For 7 crystals with the zinc-blende structure, the table gives estimated Vickers hardness and volume per atom as calculated with PBEsol+D3 in SIESTA 5.4.2.

```
crystal	estimated Vickers hardness (GPa)	volume per atom (Å³)
InSb	3.10	34.492
InAs	3.84	28.041
GaSb	4.63	28.584
GaAs	6.46	22.693
AlP	6.81	20.461
GaN	15.14	11.359
BP	24.06	11.683
```

Of the crystals in the table, BP has the highest estimated Vickers hardness, 24.06 GPa, and InSb the lowest estimated Vickers hardness, 3.10 GPa. A tendency is clear: where the volume per atom is larger, the estimated Vickers hardness is mostly lower. Compare GaSb with InAs: GaSb has the larger volume per atom, 28.584 Å³ against 28.041 Å³, and still its estimated Vickers hardness (4.63 GPa) is higher than that of InAs (3.84 GPa).